What the table holds is the density of states near the Fermi level and surface energy of 15 films with (11-20) faces that contain hafnium, and every value comes from a PBEsol calculation run in the unnamed plane-wave code.

```
crystal           crystal structure    film  DOS within 0.2 eV of the Fermi level (states/eV per atom)  surface energy (J/m²)
ZrHf(11-20)                 WC type   4.8 Å                                                       1.30                   1.90
ZrHf5(11-20)                  P-6m2   4.7 Å                                                       1.19                   1.96
Hf3N2(11-20)                   R-3m   6.4 Å                                                       0.70                   2.70
BaHfAs2(11-20)                 R-3m   6.0 Å                                                       0.66                   0.97
Hf2AlN(11-20)              P6_3/mmc   7.9 Å                                                       0.61                   2.29
HfMoCN(11-20)                  P3m1   8.9 Å                                                       0.59                   2.92
Zr2Hf2CN3(11-20)                R3m   4.8 Å                                                       0.55                   3.27
Hf2AsP(11-20)              P6_3/mmc   7.4 Å                                                       0.55                   1.89
ZrHfNbN3(11-20)                P3m1   6.3 Å                                                       0.53                   2.79
ZrHfCO(11-20)                   R3m   8.1 Å                                                       0.52                   2.86
HfNbCN(11-20)                   R3m   7.9 Å                                                       0.42                   3.20
ZrHfC2(11-20)                 P-6m2  10.0 Å                                                       0.39                   3.64
ZrHfCN(11-20)                   R3m   9.7 Å                                                       0.38                   3.38
ZrHfTiN3(11-20)                P3m1   9.4 Å                                                       0.36                   2.84
HfTiCN(11-20)                   R3m   4.7 Å                                                       0.35                   3.53
```

There's a trend here: go to a higher density of states near the Fermi level and the surface energy tends to be lower. Take Hf3N2(11-20) and Hf2AsP(11-20), though. The density of states near the Fermi level of Hf3N2(11-20) is higher, 0.70 states/eV per atom to 0.55 states/eV per atom, but its surface energy, at 2.70 J/m², is higher than the 1.89 J/m² of Hf2AsP(11-20). Averaging the density of states near the Fermi level over the 7 crystals that contain carbon gives 0.46 states/eV per atom. Over the others it gives 0.74 states/eV per atom.